## Worked example: the density of states near the Fermi level and maximum shift of a host atom of point defects in crystals that contain silicon

The following table gives calculated values for the density of states near the Fermi level and maximum shift of a host atom of 9 point defects in crystals that contain silicon. The calculations were carried out in VASP with PBE.

| crystal | crystal structure | defect | DOS within 0.4 eV of the Fermi level (states/eV per atom) | max. shift of a host atom (Å) |
|---|---|---|---|---|
| ZrTi3Si8 | C222 | Si-on-Ti antisite (site 2 of 2), cell of 24 atoms | 0.4 | 0.31 |
| LaMnSi | P4/nmm | Mn vacancy, cell of 23 atoms | 0.9 | 0.36 |
| ZrSi | Cmcm | Zr-on-Si antisite, cell of 28 atoms | 0.5 | 0.19 |
| TiSi | Pnma | Si interstitial, cell of 33 atoms | 0.5 | 0.31 |
| LaRuSi | P4/nmm | Si interstitial, cell of 25 atoms | 0.6 | 0.52 |
| CoSi2 | fluorite | H interstitial, cell of 25 atoms | 0.3 | 0.14 |
| Pt4Si3Ge3 | P-6m2 | Ge vacancy (7-fold site), cell of 29 atoms | 0.3 | 0.17 |
| Si2GeSnC2 | P3m1 | C vacancy (next to 1 Si), cell of 23 atoms | 0.2 | 0.11 |
| PdRuSi4 | R-3m | Si-on-Ru antisite, cell of 24 atoms | 0.4 | 0.08 |

The maximum shift of a host atom ranges from 0.08 Å for the Si-on-Ru antisite in PdRuSi4 to 0.52 Å for the Si interstitial in LaRuSi. There is a general tendency for the maximum shift of a host atom to be larger where the density of states near the Fermi level is higher. The trend does not hold for the Si-on-Ru antisite in PdRuSi4 and the H interstitial in CoSi2. Although the density of states near the Fermi level of the Si-on-Ru antisite in PdRuSi4 is higher (0.4 states/eV per atom compared with 0.3 states/eV per atom), its maximum shift of a host atom of 0.08 Å is smaller than the 0.14 Å of the H interstitial in CoSi2.